Calculations with PBE in GPAW gave the effective electron mass, effective hole mass, electron affinity and ionisation energy of 8 single layers, which the table reports.

| crystal | electron mass (mₑ) | hole mass (mₑ) | electron affinity (eV) | ionisation energy (eV) |
|---|---|---|---|---|
| Bi2Sb2Te4SeS | 0.102 | 0.47 | 4.45 | 5.2 |
| Mo2TeS3 | 0.594 | 4.08 | 3.95 | 5.4 |
| BiSbSeS2 | 0.147 | 1.71 | 5.18 | 5.8 |
| Mg2GeSe6S | 0.386 | 0.63 | 4.60 | 6.1 |
| ZrTiPtS6 | 1.412 | 0.43 | 5.25 | 6.2 |
| Zr3TiS8 | 0.497 | 0.23 | 5.59 | 6.3 |
| ZrSnS4 | 0.379 | 0.34 | 6.28 | 6.6 |
| PbBr2 | 0.352 | 2.27 | 4.29 | 7.0 |

The effective electron mass is largest for ZrTiPtS6, at 1.412 mₑ, and smallest for Bi2Sb2Te4SeS, at 0.102 mₑ. Within this table, knowing the effective electron mass of a crystal does not indicate its ionisation energy. The mean effective electron mass is 0.763 mₑ among the 3 crystals that contain zirconium and 0.316 mₑ among the others.